# Computed band gap, mean nearest-neighbour distance and formation energy of crystals of space group I-4m2

For 9 crystals of space group I-4m2, we calculated the band gap, mean nearest-neighbour distance and formation energy with PW91, using SIESTA. The results are given below. The mean atomic mass is not a calculated result but follows directly from the chemical formula.

| crystal | band gap (eV) | mean nearest-neighbour distance (Å) | formation energy (eV/atom) | mean atomic mass (u) |
|---|---|---|---|---|
| Si9C | 0.00 | 2.268 | 0.165 | 26.48 |
| LiCr4AsO8 | 0.99 | 2.002 | -1.989 | 29.85 |
| Si9Ge | 0.57 | 2.387 | 0.007 | 32.54 |
| LiCr4SbO8 | 1.04 | 2.024 | -2.001 | 33.19 |
| Si9Sn | 0.32 | 2.412 | 0.062 | 37.15 |
| LiCr4BiO8 | 1.30 | 2.035 | -2.009 | 39.42 |
| GeSb2S4 | 0.00 | 2.736 | -0.258 | 63.48 |
| GeSb2Te4 | 0.00 | 3.032 | 0.006 | 118.08 |
| CdHg4Se5 | 0.00 | 2.707 | -0.399 | 130.96 |

In the series LiCr4AsO8 0.99 eV, LiCr4SbO8 1.04 eV, LiCr4BiO8 1.30 eV, the band gap rises at each step down the group. The band gap mostly decreases as the mean nearest-neighbour distance increases. The trend does not hold for Si9Sn and Si9C. Although the mean nearest-neighbour distance of Si9Sn is larger (2.412 Å compared with 2.268 Å), its band gap is larger, at 0.32 eV against 0.00 eV.